Density, mean nearest-neighbour distance and formation energy across crystals of space group Cm, calculated values

I ran PBEsol calculations in VASP for 10 crystals of space group Cm and collected their density, mean nearest-neighbour distance and formation energy in the table below. The column with the mean atomic mass comes from the formula alone.

```
crystal,density (g/cm³),mean atomic mass (u),mean nearest-neighbour distance (Å),formation energy (eV/atom)
RuWMoO8,5.83,46,1.851,-1.771
ScAlGaN3,4.25,31,1.932,-1.234
MgZn7O8,5.34,38,1.971,-1.644
Ta3Nb2VN3,11.94,91,2.087,-1.068
TaMo3CN,11.08,82,2.100,-0.357
Ni7IrSi8,7.06,52,2.284,-0.615
CoNi4Pt2RuSi8,8.16,63,2.312,-0.633
Al3InAs4,4.26,62,2.472,-0.357
ZnCd7S8,4.78,69,2.472,-0.635
In7SbAs2P4,5.19,86,2.577,-0.166
```

Of all entries, In7SbAs2P4 shows the largest mean nearest-neighbour distance (2.577 Å), while RuWMoO8 shows the smallest mean nearest-neighbour distance (1.851 Å). Sorting the table by mean nearest-neighbour distance puts most crystals in a similar order by formation energy, so a larger mean nearest-neighbour distance usually means a higher formation energy.

I find that ZnCd7S8 and TaMo3CN break the tendency. ZnCd7S8 has the larger mean nearest-neighbour distance (2.472 Å to 2.100 Å), while its formation energy, -0.635 eV/atom, is lower than that of TaMo3CN, -0.357 eV/atom. Ta3Nb2VN3 and TaMo3CN differ little in mean nearest-neighbour distance (2.087 Å versus 2.100 Å) and clearly in formation energy (-1.068 eV/atom versus -0.357 eV/atom).